# Mean nearest-neighbour distance, formation energy and band gap in crystals of space group Amm2

Below are 14 crystals of space group Amm2. For each, the mean nearest-neighbour distance, formation energy and band gap are given. The values come from WC calculations in SIESTA 5.4.2. Measured band gaps are usually larger than those from WC. Not every crystal here has been made. Calculations of this kind cannot tell which ones can be.

<table>
<tr><th>crystal</th><th>mean nearest-neighbour distance (Å)</th><th>formation energy (eV/atom)</th><th>band gap (eV)</th></tr>
<tr><td>ZrHfCo4Si3Ge</td><td>2.35</td><td>-0.7333</td><td>0.00</td></tr>
<tr><td>GaCuS2</td><td>2.27</td><td>-0.5746</td><td>0.00</td></tr>
<tr><td>Ta2Au2P3Cl3</td><td>2.48</td><td>-0.4837</td><td>0.00</td></tr>
<tr><td>Hf3Ta5N8</td><td>2.21</td><td>-1.6932</td><td>0.00</td></tr>
<tr><td>Hf2NiCu</td><td>2.61</td><td>-0.3023</td><td>0.00</td></tr>
<tr><td>KYHf2Te6</td><td>2.91</td><td>-0.7321</td><td>0.00</td></tr>
<tr><td>Na5LiS6</td><td>2.51</td><td>-0.9834</td><td>0.47</td></tr>
<tr><td>NbV3O10</td><td>1.73</td><td>-2.4182</td><td>1.43</td></tr>
<tr><td>Ta2NbVO10</td><td>1.82</td><td>-2.6717</td><td>1.87</td></tr>
<tr><td>BaSrZn2O4</td><td>2.14</td><td>-2.2531</td><td>2.21</td></tr>
<tr><td>Sr2ZrTiO6</td><td>2.13</td><td>-3.4352</td><td>2.31</td></tr>
<tr><td>Sr2HfTiO6</td><td>2.08</td><td>-3.4856</td><td>2.51</td></tr>
<tr><td>BaZr2PbO6</td><td>2.18</td><td>-3.0741</td><td>3.33</td></tr>
<tr><td>KLaHf2O6</td><td>2.19</td><td>-3.4697</td><td>3.39</td></tr>
</table>

The band gap and the formation energy tend to move in opposite directions. A larger band gap usually comes with a lower formation energy. Compare Na5LiS6 and Hf3Ta5N8. The band gap of Na5LiS6 is larger: 0.47 eV against 0.00 eV. But its formation energy is higher: -0.9834 eV/atom against -1.6932 eV/atom. For the 7 crystals that contain oxygen, the band gap averages 2.44 eV. The remaining crystals average 0.07 eV.